Films with (11-20) faces, work function and density of states near the Fermi level

For 16 films with (11-20) faces, the table gives the work function and density of states near the Fermi level as calculated with r2SCAN+SOC in the unnamed code. The geometries come from an earlier relaxation with r2SCAN.

```
crystal           crystal structure    film  work function (eV)  DOS within 0.2 eV of the Fermi level (states/eV per atom)
MoB2(11-20)                  P6/mmm   6.0 Å               5.332                                                       0.51
Sb3Te2(11-20)                  R-3m  10.5 Å               4.758                                                       0.42
V2Ru3Ge2(11-20)                 R3m  10.4 Å               4.541                                                       0.48
AgSnBi(11-20)                  R-3m   9.0 Å               4.417                                                       0.44
NbSi2(11-20)                 P6_422   4.0 Å               4.346                                                       0.55
Ta6Nb(11-20)                    R-3  12.3 Å               4.212                                                       1.35
TaSi2(11-20)                 P6_222   8.7 Å               4.189                                                       0.29
ScInCu(11-20)              P6_3/mmc   4.5 Å               4.177                                                       0.98
NbGe2(11-20)                 P6_222  10.7 Å               4.155                                                       0.48
NbN(11-20)                  WC type   5.9 Å               4.071                                                       0.61
Ta2N(11-20)                   P-31m   7.9 Å               3.942                                                       0.53
LaAlSi2(11-20)                P-3m1   4.2 Å               3.800                                                       0.46
SrPdP(11-20)               P6_3/mmc   8.2 Å               3.529                                                       0.63
BaHfAs2(11-20)                 R-3m   6.0 Å               3.360                                                       0.53
ThPb(11-20)                    R-3m   3.5 Å               3.303                                                       0.61
Zr3NbC2N2(11-20)               R-3m   6.4 Å               3.216                                                       0.45
```

The work function ranges from 3.216 eV for Zr3NbC2N2(11-20) to 5.332 eV for MoB2(11-20). The density of states near the Fermi level does not follow the work function in any evident way in this table. For ScInCu(11-20), the work function is 4.177 eV and the density of states near the Fermi level is 0.98 states/eV per atom. For NbGe2(11-20), these are 4.155 eV and 0.48 states/eV per atom. The work function is nearly the same, the density of states near the Fermi level clearly is not.